The workflow computed surface energy and work function for 9 films that contain hafnium. It used PBEsol as the method and the unnamed code as the program. The results are collected in the following table.

\begin{tabular}{lrrrr}
\hline
crystal & crystal structure & film & surface energy (J/m²) & work function (eV) \\
\hline
Hf3N2(11-20) & R-3m & 8.0 Å & 2.7 & 3.237 \\
Hf3P2(010) & Pnma & 3.6 Å & 2.2 & 3.513 \\
HfTi4N4(001) & I4/m & 8.4 Å & 1.7 & 2.925 \\
HfRe2(10-10) & P6\_3/mmc & 9.0 Å & 3.1 & 4.089 \\
HfMoCN(11-20) & P3m1 & 5.9 Å & 2.9 & 3.965 \\
HfGaNi(10-10) & P-62m & 5.9 Å & 2.5 & 4.082 \\
HfTiGe2(010) & P2\_1/m & 11.4 Å & 1.7 & 3.776 \\
Hf2Ti2NbN5(010) & Imm2 & 8.8 Å & 1.6 & 2.681 \\
Hf3Si2(101) & P4/mbm & 9.6 Å & 2.6 & 3.763 \\
\hline
\end{tabular}

The surface energy ranges from 1.6 J/m² for Hf2Ti2NbN5(010) to 3.1 J/m² for HfRe2(10-10). As a rule, the work function is larger in crystals whose surface energy is higher. Hf3N2(11-20) and HfTiGe2(010) are an example of an exception. Although the surface energy of Hf3N2(11-20) is higher, at 2.7 J/m² against 1.7 J/m², its work function is smaller, at 3.237 eV against 3.776 eV.